Results for films that contain oxygen: ionisation energy, band gap and electron affinity

We calculated ionisation energy, band gap and electron affinity for 18 films that contain oxygen with PBE+D3(BJ). VASP was used for all runs. The results are listed below. The geometries used here come from a prior PBEsol relaxation.

| crystal | crystal structure | film | ionisation energy (eV) | band gap (eV) | electron affinity (eV) |
|---|---|---|---|---|---|
| Sn3PbO8(010) | Cmmm | 10.3 Å | 7.2 | 0.33 | 6.8 |
| GeSnO4(001) | P2_1/c | 9.8 Å | 7.5 | 0.87 | 6.6 |
| SnO2(001) | rutile | 6.4 Å | 6.8 | 0.84 | 6.0 |
| InGaZnO4(11-20) | R3m | 8.3 Å | 6.0 | 1.43 | 4.6 |
| Ag2O(111) | Pn-3m | 8.2 Å | 5.0 | 0.58 | 4.5 |
| Cu2O(111) | Pn-3m | 9.8 Å | 4.8 | 0.55 | 4.3 |
| ZnO(001) | rock salt | 12.8 Å | 5.1 | 0.82 | 4.2 |
| InCuO2(11-20) | R-3m | 9.9 Å | 4.5 | 0.31 | 4.2 |
| Al2SiGeO7(010) | Cm | 11.8 Å | 7.1 | 2.94 | 4.2 |
| CO2(0001) | P3_121 | 7.7 Å | 9.2 | 5.39 | 3.8 |
| AgBiO2(010) | C2/m | 8.8 Å | 4.5 | 1.24 | 3.3 |
| MgSnO3(0001) | R-3 | 18.8 Å | 6.1 | 2.90 | 3.2 |
| Li2AlGaO4(010) | C2/m | 5.7 Å | 6.1 | 3.09 | 3.0 |
| SiO2(100) | P4_32_12 | 5.0 Å | 8.6 | 5.78 | 2.8 |
| Bi2O3(0001) | R-3c | 4.6 Å | 4.6 | 1.94 | 2.6 |
| Ba2PbO4(001) | I4/mmm | 19.9 Å | 4.0 | 1.37 | 2.6 |
| Al2O3(0001) | R-3c | 4.3 Å | 5.5 | 3.33 | 2.2 |
| KClO4(001) | Pnma | 3.6 Å | 7.3 | 5.53 | 1.8 |

SiO2(100) has the largest band gap in the table, at 5.78 eV. InCuO2(11-20) has the smallest, at 0.31 eV. The band gap and the electron affinity tend to move in opposite directions in this table. An exception: GeSnO4(001) has a larger band gap than InCuO2(11-20) (0.87 eV against 0.31 eV), yet its electron affinity of 6.6 eV is larger than the 4.2 eV of InCuO2(11-20). Another case is CO2(0001) compared with Ba2PbO4(001). CO2(0001) has the larger band gap of the two, 5.39 eV, while Ba2PbO4(001) has 1.37 eV. However, the electron affinity of CO2(0001) is 3.8 eV, which is larger than the value for Ba2PbO4(001), 2.6 eV.